Calculated density and volume per atom of crystals of space group Imm2 that contain arsenic

This table gives calculated density and volume per atom for 15 crystals of space group Imm2 that contain arsenic. The method is PET-MAD-S 1.6, and the calculations were done in UPET 0.3.1. The mean atomic mass is given for reference. It is derived from the formula, not computed.

| crystal | mean atomic mass (u) | density (g/cm³) | volume per atom (Å³) |
|---|---|---|---|
| Al3AsPN | 33.47 | 3.2 | 17.17 |
| AlGaAsP3 | 44.09 | 3.3 | 21.87 |
| Al2GaAsP2 | 43.43 | 3.4 | 21.23 |
| Al2SbAs2P | 59.42 | 3.9 | 25.39 |
| Al2InAs2P | 58.27 | 4.1 | 23.76 |
| Al6InAs2N5 | 35.47 | 4.3 | 13.84 |
| Al3GaInAs5 | 64.01 | 4.4 | 23.93 |
| B3AsN2 | 22.56 | 4.6 | 8.14 |
| AlGa2As3 | 65.20 | 4.7 | 22.85 |
| Al2Ga3Sb3As2 | 77.83 | 4.9 | 26.52 |
| Ga3AsPN | 54.85 | 5.2 | 17.66 |
| GaIn2SbAs2 | 95.16 | 5.5 | 28.56 |
| In3AsPN | 77.39 | 5.7 | 22.64 |
| Ba4Cu4SbAsP2 | 88.51 | 5.8 | 25.27 |
| Ga3In2As3N2 | 69.16 | 5.9 | 19.49 |

The volume per atom ranges from 8.14 Å³ for B3AsN2 to 28.56 Å³ for GaIn2SbAs2. Crystals with a larger volume per atom tend to have a higher mean atomic mass as well. Al2SbAs2P and In3AsPN go against this. Although Al2SbAs2P has the larger volume per atom of the two (25.39 Å³ and 22.64 Å³), its mean atomic mass of 59.42 u is lower than the 77.39 u of In3AsPN. The tendency also fails for Al2InAs2P and Ga3In2As3N2. With 23.76 Å³ against 19.49 Å³, Al2InAs2P has the larger volume per atom, but its mean atomic mass is lower: 58.27 u compared with 69.16 u for Ga3In2As3N2. The volume per atom of Al2SbAs2P is 25.39 Å³, close to the 25.27 Å³ of Ba4Cu4SbAsP2. The mean atomic mass, however, is 59.42 u for Al2SbAs2P and 88.51 u for Ba4Cu4SbAsP2.